### A table of computed elastic constant C33 and Young's modulus for crystals that contain gold

Computed values of the elastic constant C33 and Young's modulus are given for 18 crystals that contain gold. We used EAM within LAMMPS.

| crystal | structure | C33 (GPa) | Young's modulus (GPa) |
|---|---|---|---|
| FeAuPt2 | P4/mmm | 310.0 | 180 |
| Cu3Au5 | I4/mmm | 259.2 | 123 |
| Ta8Au | I4/mmm | 233.6 | 164 |
| FeNi4Au2 | R-3m | 228.8 | 110 |
| FeAuPd6 | P4/mmm | 220.4 | 134 |
| Ag2Au7 | P-31m | 216.1 | 86 |
| Zr2FeAu3 | R-3m | 201.7 | 115 |
| Au5Pd3 | P4mm | 200.3 | 97 |
| Fe2Co3Au3 | P-4m2 | 199.0 | 123 |
| Au6PdPt | P4/mmm | 198.5 | 92 |
| Ag6Au | R-3 | 169.4 | 87 |
| Ag4Au | R-3m | 167.7 | 86 |
| Zr4CoAu | I422 | 157.7 | 37 |
| Ni3Au5 | P4mm | 152.8 | 87 |
| Ag5Au4 | I4/mmm | 150.0 | 90 |
| AgAu | P4/mmm | 149.5 | 95 |
| Ag2Au3Pt | P4mm | 148.7 | 91 |
| Cu2AgAu | I4/mmm | 122.6 | 81 |

At 180 GPa, FeAuPt2 shows the highest Young's modulus of the set. Zr4CoAu shows the lowest, with 37 GPa. Crystals with a higher elastic constant C33 tend to have a higher Young's modulus. The trend is not strict. The trend does not hold for Ag2Au7 and AgAu. Ag2Au7 has an elastic constant C33 of 216.1 GPa, which is higher than the 149.5 GPa of AgAu. Its Young's modulus of 86 GPa is still lower than the 95 GPa of AgAu. We separate the 5 crystals that contain iron from the rest. Their mean Young's modulus is 132 GPa, against 94 GPa for the others.